Work function and surface energy for a set of films that contain tin

We calculated the work function and surface energy of 8 films that contain tin. The method was PBEsol, and the program was the unnamed code.

| crystal | crystal structure | film | work function (eV) | surface energy (J/m²) |
|---|---|---|---|---|
| InSnBi(100) | I4mm | 7.2 Å | 3.86 | 0.37 |
| In5Sn(10-10) | R32 | 4.9 Å | 4.16 | 0.47 |
| MgNi2Sn(110) | Heusler | 10.8 Å | 4.23 | 1.19 |
| AuSn2(100) | Pbca | 10.4 Å | 4.31 | 0.63 |
| PdPt2Sn6(10-10) | P-3m1 | 7.9 Å | 4.43 | 0.87 |
| NiAg2Sn(100) | Pmn2_1 | 6.8 Å | 4.68 | 0.98 |
| Ni3Sn(100) | Pmmn | 4.2 Å | 4.75 | 1.63 |
| Pd3Sn(311) | Cu3Au type | 3.6 Å | 4.82 | 1.68 |

- The table shows a trend. When the surface energy is higher, the work function is mostly larger too.
- Among the departures from this tendency is MgNi2Sn(110). Its surface energy of 1.19 J/m² exceeds the 0.87 J/m² of PdPt2Sn6(10-10), whereas its work function (4.23 eV) is smaller than the 4.43 eV found for PdPt2Sn6(10-10).
- The work function ranges from 3.86 eV for InSnBi(100) to 4.82 eV for Pd3Sn(311).